### Data set: crystals of space group P-3m1 and their band gaps

The band gaps of 9 crystals of space group P-3m1 are given below. These values come from calculations with evGW0@r2SCAN in VASP 6.6.1. Before these calculations, all structures had been relaxed with r2SCAN. The mean atomic masses require no calculation. They are taken from the formulas.

| crystal | mean atomic mass (u) | band gap (eV) |
|---|---|---|
| LiIrS2 | 66 | 1.992 |
| Ca2MgTe3 | 81 | 3.208 |
| KIrS2 | 74 | 2.268 |
| Ca2MgS3 | 33 | 4.697 |
| NaIrS2 | 70 | 2.086 |
| LaYAl2O6 | 38 | 5.447 |
| LaScAl2O6 | 33 | 5.445 |
| Hf2CN4 | 61 | 3.660 |
| Ca2MgSe3 | 57 | 4.146 |

The band gap and the mean atomic mass are roughly opposed here. A larger band gap generally comes with a lower mean atomic mass. An exception to the trend: Ca2MgTe3 has a larger band gap than LiIrS2 (3.208 eV against 1.992 eV), but a higher mean atomic mass (81 u against 66 u). Look at Ca2MgS3 4.697 eV, Ca2MgSe3 4.146 eV, Ca2MgTe3 3.208 eV. The crystals differ only in one element, which descends its group. The band gap decreases throughout.